# Point defects in crystals that contain sulfur compared by gap between filled and empty levels and maximum atomic spin moment

Values for gap between filled and empty levels and maximum atomic spin moment of 7 point defects in crystals that contain sulfur come from HSE06@PBE calculations run in GPAW 26.7.0. The crystal structures used here were relaxed with PBE first.

| crystal | crystal structure | defect | gap between filled and empty levels (eV) | max. spin moment of an atom (μB) |
|---|---|---|---|---|
| Ga2S3 | Cc | Ga vacancy (site 1 of 2), cell of 29 atoms | 0.55 | 0.181 |
| CaS | R-3m | As-doped, +1.2% biaxial strain in the (111) plane, cell of 32 atoms | 0.91 | 0.247 |
| KSbS2 | C2/c | S-on-Sb antisite, cell of 32 atoms | 0.92 | 0.236 |
| Mg4Te3S | P3m1 | H interstitial, cell of 33 atoms | 1.22 | 0.163 |
| GaInS3 | Cm | 16.7% Cd | 1.23 | 0.279 |
| S | P3_221 | As-doped, cell of 27 atoms | 1.72 | 0.276 |
| Rb2GeS3 | C2/m | 5.56% N | 2.31 | 0.292 |

Where the gap between filled and empty levels is larger, the maximum atomic spin moment is mostly larger as well. Compare the H interstitial in Mg4Te3S and As-doped CaS: the gap between filled and empty levels of the H interstitial in Mg4Te3S is larger (1.22 eV against 0.91 eV), while its maximum atomic spin moment is smaller (0.163 μB against 0.247 μB). The gap between filled and empty levels of the H interstitial in Mg4Te3S and GaInS3 with 16.7% Cd is nearly the same, 1.22 eV vs 1.23 eV, while the maximum atomic spin moment is 0.163 μB vs 0.279 μB.